## Point defects in crystals that contain copper: change in volume per atom and density of states near the Fermi level

This table covers 13 point defects in crystals that contain copper. Its columns give the change in volume per atom and density of states near the Fermi level. The numbers come from r2SCAN calculations run in the unnamed plane-wave code.

\begin{tabular}{lrrrr}
\hline
crystal & crystal structure & defect & change in volume (\%) & DOS within 0.4 eV of the Fermi level (states/eV per atom) \\
\hline
Cu4O3 & I4\_1/amd & P-doped, cell of 28 atoms & 4.90 & 0.241 \\
Al2Cu & I4/mcm & 12.5\% Ta & 4.18 & 0.354 \\
Sr2Cu3O5 & Cmmm & S-doped, cell of 40 atoms & 2.79 & 0.255 \\
Ba2YCu3O7 & Pmmm & 8.33\% In & 1.95 & 0.189 \\
Cu & fcc & V-doped, cell of 27 atoms & 1.45 & 0.363 \\
Cu5Au2Pd & P4/mmm & 25\% Hg & 1.26 & 0.260 \\
ZrCuSi2 & P4/nmm & As-doped, −1\% biaxial strain in the (001) plane, cell of 32 atoms & 0.57 & 0.280 \\
CuAu & P4/mmm & 12.5\% Ag & -0.10 & 0.276 \\
Al4Cu15 & P4/mmm & 12.5\% Zn & -0.14 & 0.300 \\
AlCuPt2 & P4/mmm & 25\% Si & -0.34 & 0.215 \\
Cu2GeSe3 & Imm2 & Ga-doped, cell of 30 atoms & -0.39 & 0.240 \\
CuAsS & Pnma & 12.5\% P & -1.22 & 0.071 \\
Cu3AsSe4 & I-42m & P-doped, cell of 32 atoms & -1.26 & 0.354 \\
\hline
\end{tabular}

Which crystal has the highest density of states near the Fermi level? The answer is V-doped Cu, with 0.363 states/eV per atom. The lowest density of states near the Fermi level is found for CuAsS with 12.5% P, with 0.071 states/eV per atom. The change in volume per atom and the density of states near the Fermi level do not follow each other in any clear way. Knowing one does not tell you the other in this table.